**Values of change in volume per atom, distance to the site's neighbours and density of states near the Fermi level across point defects in crystals that contain zinc**

The table below lists the change in volume per atom, distance to the site's neighbours and density of states near the Fermi level of 8 point defects in crystals that contain zinc, all calculated with PBEsol in VASP.

| crystal | crystal structure | defect | change in volume (%) | mean distance to neighbours (Å) | DOS within 0.4 eV of the Fermi level (states/eV per atom) |
|---|---|---|---|---|---|
| Zn2C | rutile | Co-doped, cell of 24 atoms | -1.780 | 1.91 | 0.2 |
| ZnAlCu12Bi2 | P-6m2 | 25% Pb | -0.542 | 2.73 | 0.3 |
| Y2Zn17 | R-3m | 2.94% Ni | -0.710 | 2.76 | 0.3 |
| ScZn3 | P6_3/mmc | 25% Hf | -0.806 | 2.84 | 0.4 |
| TiZn2Pd | P4/mmm | 6.25% In | 1.565 | 2.85 | 0.7 |
| Zn3Pt3Sn2 | Pmm2 | 8.33% Al | 0.319 | 2.87 | 0.3 |
| Ti2ZnPd | P4/mmm | Pt-doped, −1% biaxial strain in the (001) plane, cell of 32 atoms | 0.029 | 2.88 | 1.1 |
| Mg5Zn | P2/m | Ag-doped, cell of 24 atoms | -0.141 | 3.01 | 0.4 |

No crystal in the table has a change in volume per atom above that of TiZn2Pd with 6.25% In (1.565 %) or below that of Co-doped Zn2C (-1.780 %). The distance to the site's neighbours and the change in volume per atom mostly rise together here, with a few crystals out of step. For Ag-doped Mg5Zn and TiZn2Pd with 6.25% In the rule breaks down. The distance to the site's neighbours is 3.01 Å for Ag-doped Mg5Zn and 2.85 Å for TiZn2Pd with 6.25% In, while the change in volume per atom is -0.141 % for Ag-doped Mg5Zn and 1.565 % for TiZn2Pd with 6.25% In, so the change in volume per atom of Ag-doped Mg5Zn is smaller. We see the same kind of break with ScZn3 with 25% Hf and ZnAlCu12Bi2 with 25% Pb too. For distance to the site's neighbours, ScZn3 with 25% Hf has 2.84 Å and ZnAlCu12Bi2 with 25% Pb has 2.73 Å, so the distance to the site's neighbours of ScZn3 with 25% Hf is larger. For change in volume per atom, however, ScZn3 with 25% Hf has -0.806 % and ZnAlCu12Bi2 with 25% Pb has -0.542 %, which means the change in volume per atom of ScZn3 with 25% Hf is smaller. Although TiZn2Pd with 6.25% In and Pt-doped Ti2ZnPd are close in distance to the site's neighbours (2.85 Å and 2.88 Å), they are well apart in change in volume per atom (1.565 % and 0.029 %).